This table gives calculated values of the elastic constant C11 and formation energy for 7 crystals that contain barium. The calculations used PBE as implemented in the unnamed plane-wave code.

| crystal | C11 (GPa) | formation energy (eV/atom) |
|---|---|---|
| BaSrPb2O6 (P4/mmm) | 205.5 | -1.6074 |
| Ba2TiPbO6 (P4/mmm) | 230.6 | -2.3408 |
| Ba2TaAlO6 (P4/mmm) | 307.2 | -2.9453 |
| BaS (rock salt) | 89.9 | -2.1361 |
| BaSr2MgGe2O8 (P-3m1) | 149.0 | -2.4460 |
| Ba3ZrNb2O9 (P-3m1) | 273.6 | -2.9803 |
| BaCaNCl (R3m) | 79.7 | -1.4234 |

Crystals with a higher elastic constant C11 tend to have a lower formation energy. The trend does not hold everywhere. Compared with BaS, BaSrPb2O6 has a higher elastic constant C11 (205.5 GPa against 89.9 GPa), but its formation energy is higher (-1.6074 eV/atom against -2.1361 eV/atom). The elastic constant C11 ranges from 79.7 GPa for BaCaNCl to 307.2 GPa for Ba2TaAlO6. Calculations of this kind do not show whether all of these crystals can be made, and some of them exist only on paper.